The following minimum direct gaps of 13 crystals of space group Fm-3m were calculated with VASP at the HSE06 level. The crystal structures were relaxed beforehand with PBE. The mean atomic mass is not a calculated result but follows from the formula.

| crystal | minimum direct gap (eV) | mean atomic mass (u) |
|---|---|---|
| Na2NiF6 | 3.960 | 24.3 |
| K2NiF6 | 4.160 | 27.9 |
| Rb2NiF6 | 4.242 | 38.2 |
| Sr2TaAlO6 | 5.085 | 47.9 |
| Cs2NiF6 | 4.316 | 48.7 |
| K2InAgCl6 | 2.313 | 51.4 |
| Na2YAuCl6 | 3.772 | 54.5 |
| Cs2TiCl6 | 3.638 | 58.5 |
| Ba2SnPbO6 | 0.310 | 69.7 |
| Cs2PbCl6 | 2.475 | 76.2 |
| Cs2LiInBr6 | 2.695 | 86.7 |
| Na2YAuI6 | 2.678 | 109.3 |
| K2PtI6 | 1.191 | 115.0 |

As a rule, though not strictly, the minimum direct gap falls as the mean atomic mass rises in this table. Compare Sr2TaAlO6 with Na2NiF6: the mean atomic mass is 47.9 u against 24.3 u, while the minimum direct gap is 5.085 eV against 3.960 eV, so the minimum direct gap of Sr2TaAlO6 is larger despite its higher mean atomic mass. The mean minimum direct gap is 4.170 eV for the 4 crystals that contain fluorine and 2.684 eV for all others. Along Na2NiF6 3.960 eV, K2NiF6 4.160 eV, Rb2NiF6 4.242 eV, Cs2NiF6 4.316 eV, where only one element changes down its group, the minimum direct gap rises at each step.